### Calculated Debye temperature, formation energy and minimum optical phonon frequency for crystals of space group P3m1

For 6 crystals of space group P3m1, the Debye temperature, formation energy and minimum optical phonon frequency were calculated with PET-OMat-S in UPET 0.3.1. The results are given below. The column for mean atomic mass is derived from the formula of each crystal and involves no calculation.

| crystal | elastic Debye temperature (K) | formation energy (eV/atom) | mean atomic mass (u) | min. optical phonon at Γ (cm⁻¹) |
|---|---|---|---|---|
| NbCrN2 | 374.1 | −0.6160 | 43.23 | 127 |
| CoNiRu2 | 473.3 | 0.1170 | 79.94 | 122 |
| B3BiSbAs | 416.7 | 0.4946 | 73.02 | 69 |
| CuPd2Sb | 202.3 | 0.0580 | 99.54 | 66 |
| In2NiAgAu | 172.2 | −0.0681 | 118.63 | 56 |
| FeNiPt2 | 296.1 | −0.0669 | 126.17 | 45 |

The Debye temperature mostly increases along with the minimum optical phonon frequency, with some exceptions. NbCrN2 is an exception to this: its minimum optical phonon frequency is higher than that of CoNiRu2 (127 cm⁻¹ against 122 cm⁻¹), yet its Debye temperature is lower (374.1 K against 473.3 K). The Debye temperature ranges from 172.2 K for In2NiAgAu to 473.3 K for CoNiRu2.